Point defects in crystals that contain sulfur: maximum shift of a host atom and defect formation energy

The table lists the maximum shift of a host atom and defect formation energy of 15 point defects in crystals that contain sulfur, calculated with PET-OMat-S+D3(BJ) in UPET 0.3.1.

```
crystal     crystal structure                                                                       defect  max. shift of a host atom (Å)  defect formation energy (eV)
W3MoS8                  P-6m2                                    S vacancy (site 4 of 4), cell of 47 atoms                           0.04                           3.6
Cd6Se5S                    Cm                                   Cd vacancy (site 5 of 6), cell of 23 atoms                           0.16                           3.5
CuIrGeS4                 Imma                                           S-on-Ir antisite, cell of 28 atoms                           0.08                           3.0
In2SeS                   P3m1                                   In vacancy (site 3 of 4), cell of 31 atoms                           1.23                           2.5
ZnCd3S4                  P3m1  Zn interstitial, −2.4% biaxial strain in the (0001) plane, cell of 33 atoms                           0.23                           2.3
Sn4Se7S                    Pm                             S-on-Sn antisite (site 3 of 4), cell of 24 atoms                           0.17                           2.3
Cd6TeSe2S3                 Cm                                   Se vacancy (site 1 of 2), cell of 35 atoms                           0.69                           2.3
CeZrS2O2                  R3m                                   S vacancy (next to 3 Ce), cell of 23 atoms                           0.05                           2.2
Ga8Se7S                  P3m1                             S-on-Ga antisite (site 8 of 8), cell of 48 atoms                           0.57                           2.1
Sn3Se4S2                 P3m1                                    S vacancy (site 1 of 2), cell of 35 atoms                           0.70                           1.6
ZnHg2SeS2                P3m1                                          Hg-on-Zn antisite, cell of 24 atoms                           0.22                           1.0
Hf3Se2S4                P-3m1                                            Cu interstitial, cell of 37 atoms                           0.09                           0.3
Ga3InSe3S                P3m1                                           Se-on-S antisite, cell of 32 atoms                           0.04                           0.2
Hf2TiS6                  C2/m                                            Cu interstitial, cell of 28 atoms                           0.13                          -0.1
Al4Se3S                    Cm                                             S interstitial, cell of 33 atoms                           2.93                          -1.2
```

Sorting by the maximum shift of a host atom does not give any clear pattern in the defect formation energy.

All defects are taken as neutral. Their energies are given for exchange of atoms with the pure elements.